Computed ionisation energy, band gap and electron affinity across films with (001) faces

Calculated ionisation energy, band gap and electron affinity for 12 films with (001) faces (HSE06@PBE, GPAW 26.7.0). Structures were relaxed beforehand with PBEsol.

```
crystal    crystal structure                     film  ionisation energy (eV)  band gap (eV)  electron affinity (eV)
NaSb(001)             P2_1/c                   11.0 Å                   3.796          1.338                    2.46
PbS(001)           rock salt                    8.9 Å                   4.672          1.403                    3.27
Si(001)                 C2/m         11.0 Å, H-capped                   5.383          1.768                    3.61
ZnO(001)           rock salt                   19.2 Å                   6.530          2.586                    3.94
TeO2(001)           P4_32_12                    9.3 Å                   6.315          3.828                    2.49
SrO(001)           rock salt                   12.8 Å                   4.847          3.837                    1.01
SiO2(001)               C2/c                   10.3 Å                   8.032          3.878                    4.15
MgS(001)                   –  10 Å, Mg at the surface                   6.234          4.010                    2.22
NaBr(001)          rock salt                   11.9 Å                   7.230          5.408                    1.82
ZrO2(001)             P2_1/c                   10.4 Å                   8.252          5.470                    2.78
HfO2(001)             P2_1/c                   10.4 Å                   8.326          5.559                    2.77
LiBr(001)          rock salt                   16.2 Å                   7.361          6.076                    1.29
```

LiBr(001) has the largest band gap, at 6.076 eV. NaSb(001) has the smallest, at 1.338 eV. There is a general tendency here for a higher ionisation energy to go with a larger band gap.

ZnO(001) goes against this: its ionisation energy is higher than that of SrO(001) (6.530 eV against 4.847 eV), yet its band gap of 2.586 eV is smaller than the 3.837 eV of SrO(001). SiO2(001) and NaBr(001) likewise break the pattern. Although the ionisation energy of SiO2(001) is higher (8.032 eV against 7.230 eV), its band gap is smaller (3.878 eV against 5.408 eV).